A table of change in volume per atom and distance to the site's neighbours for point defects in crystals that contain indium

Here we look at 14 point defects in crystals that contain indium. For each one, PET-MAD-S 1.6 calculations in UPET 0.3.1 gave the change in volume per atom and distance to the site's neighbours shown in the table.

```
crystal     crystal structure                                              defect  change in volume (%)  mean distance to neighbours (Å)
InAlN2                 Pmn2_1                                             12.5% O                  0.18                           2.0574
Ba2In2O5                 Ima2                          Ga-doped, cell of 36 atoms                 -1.92                           2.1339
In2AsN                    R3m                                            7.14% Sn                  0.68                           2.2317
AlInB2P4                  R3m                          Si-doped, cell of 32 atoms                  2.88                           2.2962
Zr3InN2              P6_3/mmc                           B-doped, cell of 36 atoms                  1.10                           2.3203
InAlSb2                 P-4m2                          Ge-doped, cell of 32 atoms                 -1.38                           2.5407
InCuSe2                 I-42d                          Hf-doped, cell of 32 atoms                 -0.10                           2.5574
In4Sb3As                P-43m                          Si-doped, cell of 32 atoms                 -0.41                           2.5996
In3TlN4                  P3m1                                              25% Si                 12.87                           2.6833
Al2InBSb4                 R3m                          Si-doped, cell of 32 atoms                  2.12                           2.7035
Li2Ga2InAs               P3m1                          Ge-doped, cell of 36 atoms                  0.51                           2.7347
In2Cu3Pd3                Pmm2                                            8.33% Au                  1.30                           2.7646
InHg                     R-3m  12.5% Si, +2.4% biaxial strain in the (0001) plane                 -2.50                           2.8796
Na3In2Ag                Fd-3m                          Ge-doped, cell of 24 atoms                 -1.64                           3.1087
```

The largest change in volume per atom in the table belongs to In3TlN4 with 25% Si (12.87 %), the smallest to InHg with 12.5% Si (-2.50 %). Sorting by change in volume per atom does not sort the crystals by distance to the site's neighbours in any clear way, so the two seem unrelated in this table.